# Computed elastic constant C33, transverse speed of sound, elastic constant C12 and elastic constant C44 of selected crystals that contain gallium

The table lists the elastic constant C33, transverse speed of sound, elastic constant C12 and elastic constant C44 of 11 crystals that contain gallium, calculated with PBEsol in the unnamed code.

| crystal | C33 (GPa) | transverse speed of sound (km/s) | C12 (GPa) | C44 (GPa) |
|---|---|---|---|---|
| Sc4GaN5 (R-3m) | 434.96 | 5.21 | 125 | 116 |
| Al2GaB3N6 (P3m1) | 664.23 | 5.91 | 166 | 114 |
| ScGaO3 (P6_3cm) | 323.43 | 4.17 | 144 | 111 |
| GaBP2 (P3m1) | 307.94 | 4.39 | 64 | 62 |
| Al2GaB3As6 (P3m1) | 243.92 | 3.49 | 48 | 45 |
| TiGa2Ag (I-4m2) | 157.61 | 2.44 | 107 | 40 |
| GaIn3As2N2 (P-4m2) | 113.54 | 2.00 | 81 | 35 |
| Ga3In2As2P3 (R3m) | 141.94 | 2.79 | 43 | 34 |
| Ga4SbAs2P (P3m1) | 145.75 | 2.72 | 45 | 32 |
| Ga5Sb4As (R3m) | 109.98 | 2.40 | 34 | 29 |
| AlGaInSb3 (P6_3mc) | 98.78 | 2.16 | 35 | 20 |

Across the table, elastic constant C12 and elastic constant C44 tend to increase together: crystals with a higher elastic constant C12 mostly have a higher elastic constant C44. Comparing TiGa2Ag with GaBP2 gives a counterexample. The elastic constant C12 of TiGa2Ag (107 GPa) exceeds that of GaBP2 (64 GPa), while the elastic constant C44 of TiGa2Ag (40 GPa) is lower than that of GaBP2 (62 GPa). The 3 crystals that contain antimony have a mean elastic constant C12 of 38 GPa, the others one of 97 GPa.